Crystals of space group I4/mmm that contain gold: computed Fermi velocity and lattice parameter c

Each row is one of 7 crystals of space group I4/mmm that contain gold. The columns hold the Fermi velocity and lattice parameter c. We calculated them in GPAW 26.7.0 with LDA.

```
crystal  mean Fermi velocity (×10⁵ m/s)   c (Å)
YAu2                               6.56   8.860
AlAu2                             11.64   8.743
BeAu2                             11.05   9.950
ScAu2                              5.83   8.637
AuSn2                              9.82  12.762
Zr2Au                              4.38  11.383
CuAu2                             10.55  10.994
```

The highest Fermi velocity belongs to AlAu2 (11.64 ×10⁵ m/s). The lowest Fermi velocity belongs to Zr2Au (4.38 ×10⁵ m/s). Knowing the lattice parameter c of a crystal in this table does not tell you much about its Fermi velocity. Here is a pair with almost the same lattice parameter c: AlAu2 at 8.743 Å, ScAu2 at 8.637 Å. The Fermi velocity tells them apart. It is 11.64 ×10⁵ m/s for AlAu2 and 5.83 ×10⁵ m/s for ScAu2.